## Crystals of space group P3m1: volume per atom and band gap

For 12 crystals of space group P3m1, the volume per atom and band gap were calculated with HSE06. The calculations were run in VASP 6.6.1, and the results are collected in the table. No calculation is needed for the mean atomic mass, which is given by the formula.

```
crystal    mean atomic mass (u)  volume per atom (Å³)  band gap (eV)
GaAl3N4                    25.8                 10.63            4.8
Rb2KNb3O9                  42.2                 13.41            4.1
TiSi3O8                    21.7                 18.49            6.1
AlAgSe2                    73.2                 21.41            1.9
Mg2HgAs2                   79.8                 21.68            0.4
ZnBePbSe3                  86.4                 25.02            0.9
Ga2SbAs                    84.0                 25.86            0.0
BaMg2AsP                   58.4                 25.87            1.7
Cd3Se2S                    87.9                 27.82            1.6
Hg3Se2S                   132.0                 28.39            0.0
ZnCdPbSe3                 103.7                 29.98            1.7
MgZn2Te3                   89.6                 30.48            2.2
```

- A tendency can be seen for the volume per atom to be larger in crystals whose mean atomic mass is higher.
- Mg2HgAs2 and BaMg2AsP go against this. Although the mean atomic mass of Mg2HgAs2 (79.8 u) is higher than that of BaMg2AsP (58.4 u), a smaller volume per atom is obtained for Mg2HgAs2: 21.68 Å³ against 25.87 Å³.
- Averaged over the 3 crystals that contain zinc, the volume per atom is 28.49 Å³. For the remaining crystals, the average is 21.51 Å³.
- Among the listed crystals, the volume per atom is largest for MgZn2Te3, at 30.48 Å³, and smallest for GaAl3N4, at 10.63 Å³.